### Mean nearest-neighbour distance and density of crystals of four elements, calculated values

This brief covers 10 crystals of four elements. Their mean nearest-neighbour distance and density, as listed in the table, were calculated with PET-OMAD-S in UPET 0.3.1. Mean atomic mass is included as a quantity fixed by the formula, independent of the calculations.

```
crystal	structure	mean nearest-neighbour distance (Å)	mean atomic mass (u)	density (g/cm³)
SrGeTeS6	P312	2.45	53.4	3.626
MgCdAsCl	P3m1	2.54	61.8	3.720
YSc2Al2N5	R-3m	2.17	30.3	4.742
Al2In2SbAs3	Amm2	2.54	78.8	4.856
Al2In2Sb3N	R3m	2.45	82.9	5.226
Zn2Cd3Se3S2	Cm	2.42	76.9	5.258
Nb2Ge2SnC	I-4m2	2.35	77.0	6.418
HfTi2CN2	Imm2	2.13	52.4	8.454
ZrTa3Nb4N8	P3m1	2.19	69.9	10.958
Ta3VW2C6	P-6	2.10	86.1	12.809
```

Of all entries, the density is highest for Ta3VW2C6, at 12.809 g/cm³, and lowest for SrGeTeS6, at 3.626 g/cm³. Density and mean nearest-neighbour distance broadly run against each other in this set, with a higher density usually matched by a smaller mean nearest-neighbour distance. The tendency does not hold for Zn2Cd3Se3S2 and YSc2Al2N5. Although Zn2Cd3Se3S2 has a higher density (5.258 g/cm³, against 4.742 g/cm³ for YSc2Al2N5), its mean nearest-neighbour distance of 2.42 Å is larger than the 2.17 Å of YSc2Al2N5. Al2In2SbAs3 and SrGeTeS6 also do not follow the trend. The density is higher for Al2In2SbAs3 (4.856 g/cm³) than for SrGeTeS6 (3.626 g/cm³), while the mean nearest-neighbour distance of Al2In2SbAs3 (2.54 Å) is larger than that of SrGeTeS6 (2.45 Å). For the 3 crystals that contain carbon, the density averages 9.227 g/cm³. The remaining crystals average 5.484 g/cm³.